## Sheets that contain germanium: electron affinity and band gap

Below are the electron affinity and band gap for 6 sheets that contain germanium. I computed every value with HSEsol in VASP 6.6.1. All geometries come from an earlier relaxation with PBE+D3(BJ).

| crystal | form | electron affinity (eV) | band gap (eV) |
|---|---|---|---|
| GeAsSe | 2 layers | 3.753 | 2.5 |
| Cr2SiGeTe6 | single layer | 4.201 | 1.1 |
| CrGeTe3 | 2 layers | 4.387 | 0.9 |
| GePbAs2 | 2 layers | 4.501 | 0.5 |
| GeSn3Se8 | 2 layers | 5.549 | 0.9 |
| GeSnSe4 | 2 layers | 5.608 | 0.7 |

- I see a tendency for the band gap to be smaller where the electron affinity is larger.
- Compare GeSn3Se8 and GePbAs2. The electron affinity of GeSn3Se8 is larger (5.549 eV against 4.501 eV), and still its band gap is larger (0.9 eV against 0.5 eV).
- The electron affinity runs from 3.753 eV for GeAsSe up to 5.608 eV for GeSnSe4.